For this entry we calculated the formation energy and mean nearest-neighbour distance of 7 crystals of four elements, using PBE+D3(BJ) as implemented in VASP 6.6.1. We list the mean atomic mass for reference only, since it comes from the formula and not from the calculations.

| crystal | structure | mean atomic mass (u) | formation energy (eV/atom) | mean nearest-neighbour distance (Å) |
|---|---|---|---|---|
| In2Au3SnBi3 | P3m1 | 174.0 | -0.09 | 2.893 |
| GeSnBi4Te8 | Cm | 146.3 | -0.21 | 3.031 |
| WMo2SnTe8 | Pm | 126.3 | -0.07 | 2.775 |
| AlAuTeS | R3m | 95.9 | -0.32 | 2.381 |
| Sn2TeSe2S | P2/m | 92.5 | -0.31 | 2.718 |
| GaCuTeSe | P-3m1 | 85.0 | -0.04 | 2.440 |
| VAlSe2S2 | P2/m | 50.0 | -0.75 | 2.374 |

Of all the entries, GeSnBi4Te8 has the largest mean nearest-neighbour distance, at 3.031 Å, and VAlSe2S2 has the smallest, at 2.374 Å. The mean nearest-neighbour distance and the mean atomic mass mostly rise together here, with a few crystals out of step. For GeSnBi4Te8 and In2Au3SnBi3 the rule breaks down. The mean nearest-neighbour distance is 3.031 Å for GeSnBi4Te8 and 2.893 Å for In2Au3SnBi3, while the mean atomic mass is 146.3 u for GeSnBi4Te8 and 174.0 u for In2Au3SnBi3, so the mean atomic mass of GeSnBi4Te8 is lower.